For 15 films with (11-20) faces that contain carbon, the table gives the surface energy, mean nearest-neighbour distance and density of states near the Fermi level calculated with PBEsol in VASP 6.6.1.

| crystal | crystal structure | film | surface energy (J/m²) | mean nearest-neighbour distance (Å) | DOS within 0.2 eV of the Fermi level (states/eV per atom) |
|---|---|---|---|---|---|
| MgBC(11-20) | P-6m2 | 10.0 Å | 1.74 | 1.87 | 0.200 |
| Ge4SnC(11-20) | P3m1 | 5.8 Å | 0.28 | 2.24 | 0.219 |
| Si7C(11-20) | R3m | 5.5 Å | 1.06 | 2.17 | 0.233 |
| TaNbC2(11-20) | P-6m2 | 5.5 Å | 2.30 | 2.07 | 0.269 |
| Si3GeC2(11-20) | P3m1 | 4.9 Å | 1.11 | 1.90 | 0.304 |
| TaSiC2(11-20) | P6_3mc | 8.0 Å | 2.06 | 1.90 | 0.322 |
| GePb2C(11-20) | R3m | 6.1 Å | −0.15 | 2.19 | 0.323 |
| TaAlSiC(11-20) | R3m | 9.1 Å | 2.14 | 2.16 | 0.331 |
| Si2GeC(11-20) | R3m | 5.3 Å | 1.29 | 2.00 | 0.472 |
| Nb2CS(11-20) | P6_3/mmc | 4.9 Å | 2.10 | 2.22 | 0.495 |
| Y2MgC2(11-20) | P-6m2 | 5.6 Å | 1.34 | 2.23 | 0.548 |
| HfNbCN(11-20) | P3m1 | 4.6 Å | 3.35 | 2.06 | 0.753 |
| TiTaC(11-20) | P3m1 | 7.6 Å | 3.24 | 2.07 | 0.763 |
| Ti2AlC(11-20) | P6_3/mmc | 7.6 Å | 2.68 | 2.21 | 0.806 |
| V2CO(11-20) | R-3m | 4.4 Å | 2.72 | 1.97 | 0.840 |

The highest density of states near the Fermi level in the table belongs to V2CO(11-20) (0.840 states/eV per atom), the lowest to MgBC(11-20) (0.200 states/eV per atom). Crystals with a higher surface energy mostly have a higher density of states near the Fermi level as well. One exception is MgBC(11-20): its surface energy is higher than that of GePb2C(11-20) (1.74 J/m² against −0.15 J/m²), yet its density of states near the Fermi level is lower (0.200 states/eV per atom against 0.323 states/eV per atom).